## Formation energy and net spin moment per atom across crystals that contain manganese

The table below lists the formation energy and net spin moment per atom of 12 crystals that contain manganese, all calculated with PBEsol in CP2K.

```
crystal,structure,formation energy (eV/atom),net moment per atom (μB)
MnGe3S4,Pmmm,-0.423,0.6
Mg3MnO4,C2/m,-2.407,0.0
MnCdSe2,R-3m,-0.449,0.0
MnCdAg2Cl6,R3,-0.859,0.5
MnFe2Co,Imma,0.028,2.0
MnCrTe2,Pmma,-0.155,1.9
Mn2SiB,Pmn2_1,-0.272,0.9
Mn2AlB,Pmn2_1,-0.111,1.0
MnCoSn,P6_3/mmc,0.205,1.2
LaMn2Ir2As12,C2/m,-0.444,0.1
SrMnSO6,P312,-1.833,0.3
MnAg2GeTe4,I-42m,0.099,0.6
```

As a rule, though with exceptions, the formation energy is higher where the net spin moment per atom is larger. Compare MnCrTe2 and MnAg2GeTe4: MnCrTe2 has a net spin moment per atom of 1.9 μB and MnAg2GeTe4 one of 0.6 μB, so MnCrTe2 has the larger net spin moment per atom. Its formation energy is lower, though: −0.155 eV/atom for MnCrTe2, 0.099 eV/atom for MnAg2GeTe4.